**Computed transverse speed of sound, formation energy and Poisson's ratio of crystals of space group P4/nmm**

This table holds the transverse speed of sound, formation energy and Poisson's ratio that I calculated for 7 crystals of space group P4/nmm. The calculations were done with PET-OMAD-S in UPET 0.3.1.

```json
[
  {"crystal": "ZrSiSe", "transverse speed of sound (km/s)": 3.433, "formation energy (eV/atom)": -1.19, "Poisson's ratio": 0.23},
  {"crystal": "HfTiC2", "transverse speed of sound (km/s)": 4.238, "formation energy (eV/atom)": -0.92, "Poisson's ratio": 0.22},
  {"crystal": "WMo", "transverse speed of sound (km/s)": 2.675, "formation energy (eV/atom)": 0.00, "Poisson's ratio": 0.33},
  {"crystal": "NaZnAs", "transverse speed of sound (km/s)": 2.237, "formation energy (eV/atom)": -0.40, "Poisson's ratio": 0.26},
  {"crystal": "RuWN", "transverse speed of sound (km/s)": 3.023, "formation energy (eV/atom)": -0.19, "Poisson's ratio": 0.32},
  {"crystal": "NaBe2Ge2", "transverse speed of sound (km/s)": 3.090, "formation energy (eV/atom)": 0.03, "Poisson's ratio": 0.26},
  {"crystal": "HfSiSe", "transverse speed of sound (km/s)": 2.890, "formation energy (eV/atom)": -1.09, "Poisson's ratio": 0.23}
]
```

As a rule, the formation energy is higher where the Poisson's ratio is higher, though not in every case. This does not hold for ZrSiSe and HfTiC2. Although ZrSiSe has the higher Poisson's ratio (0.23 against 0.22), its formation energy of -1.19 eV/atom is lower than that of HfTiC2, -0.92 eV/atom. The largest value of formation energy in this set, 0.03 eV/atom, is that of NaBe2Ge2. The smallest, -1.19 eV/atom, is that of ZrSiSe.